A table of volume per atom and basal-plane Drude plasma energy for crystals that contain lanthanum

Here we collect the volume per atom and basal-plane Drude plasma energy of 11 crystals that contain lanthanum. Every value was calculated with r2SCAN, using the unnamed code.

```
crystal,structure,volume per atom (Å³),basal-plane Drude plasma energy (eV)
LaCu2,P6/mmm,20.619,5.64
LaAl2As2,P-3m1,22.679,5.30
LaC2,I4/mmm,17.129,5.25
LaNi2B2C,I4/mmm,11.633,4.92
LaGa3Pt,I4mm,20.053,4.88
LaPt2B2C,I4/mmm,13.505,4.69
LaNi2Si2,I4/mmm,16.271,4.35
LaPd2,P6/mmm,22.587,4.32
LaCo2B2,I4/mmm,13.193,3.59
LaZnAl,P-6m2,23.991,3.46
LaCo2Ge2,I4/mmm,17.000,2.97
```

For these crystals, the volume per atom and the basal-plane Drude plasma energy appear to vary independently of each other. LaC2 and LaCo2Ge2 have nearly the same volume per atom (17.129 Å³ and 17.000 Å³), but their basal-plane Drude plasma energy differs clearly (5.25 eV against 2.97 eV). Of all the crystals in the table, LaCu2 has the highest basal-plane Drude plasma energy at 5.64 eV, while LaCo2Ge2 has the lowest basal-plane Drude plasma energy at 2.97 eV.